The table lists distance to the site's neighbours and maximum gap near the Fermi level for 9 point defects in crystals that contain selenium, calculated with LDA in CP2K.

```
crystal       crystal structure                            defect  mean distance to neighbours (Å)  max. gap near the Fermi level (eV)
Zn2SeS                    I-42m                           12.5% P                             2.29                                1.35
Cd3Te2Se                   P3m1         P-doped, cell of 36 atoms                             2.50                                0.26
Zn5CdTeSe5                   Cm                            20% Cu                             2.38                                0.76
GeSe2                         –                     25% Al, sheet                             2.37                                0.65
MoTeSe                    P-6m2        As-doped, cell of 24 atoms                             2.53                                0.28
MoSeS                     P-3m1        Sb-doped, cell of 36 atoms                             2.71                                0.29
SiSe2                      Ibam        Al-doped, cell of 36 atoms                             2.38                                1.31
Sn3TeSe8                      –  P-doped, sheet, cell of 36 atoms                             2.55                                0.40
CdAg2SnSe2S2               Fmm2                            25% Zn                             2.39                                0.49
```

Sb-doped MoSeS shows the largest distance to the site's neighbours here (2.71 Å), while Zn2SeS with 12.5% P shows the smallest (2.29 Å). Broadly, a crystal with a larger maximum gap near the Fermi level has a smaller distance to the site's neighbours. This does not hold for Sb-doped MoSeS and P-doped Cd3Te2Se. Although Sb-doped MoSeS has the larger maximum gap near the Fermi level (0.29 eV against 0.26 eV), its distance to the site's neighbours of 2.71 Å is larger than the 2.50 Å of P-doped Cd3Te2Se.